**Table of minimum direct gaps for crystals that contain tellurium**

For 7 crystals that contain tellurium, the minimum direct gaps were calculated with PBE+D3(BJ) in GPAW and are given in the table. The geometries used here come from an earlier relaxation with r2SCAN. The mean atomic mass is fixed by the formula of each crystal.

\begin{tabular}{lrr}
\hline
crystal & mean atomic mass (u) & minimum direct gap (eV) \\
\hline
GeTe2O6 (P2\_1/c) & 47.1 & 4.067 \\
Mg3Zn3Cd2Te8 (Cmm2) & 94.7 & 1.418 \\
ZnTe (zinc blende) & 96.5 & 1.277 \\
MgZnCd2Te4 (Cm) & 103.1 & 1.099 \\
Zn4Cd2SnPbTe8 (Pm) & 114.6 & 1.348 \\
CdTe (zinc blende) & 120.0 & 0.696 \\
HgTe (P3\_221) & 164.1 & 0.844 \\
\hline
\end{tabular}

As a tendency, the mean atomic mass and the minimum direct gap move in opposite directions. Compared with ZnTe, Zn4Cd2SnPbTe8 goes against the tendency. Its mean atomic mass is higher (114.6 u against 96.5 u), but its minimum direct gap is larger (1.348 eV against 1.277 eV). The largest minimum direct gap in the table belongs to GeTe2O6, at 4.067 eV, and the smallest to CdTe, at 0.696 eV. These results do not establish that every crystal listed can be synthesised. Some of the crystals are known only from calculations.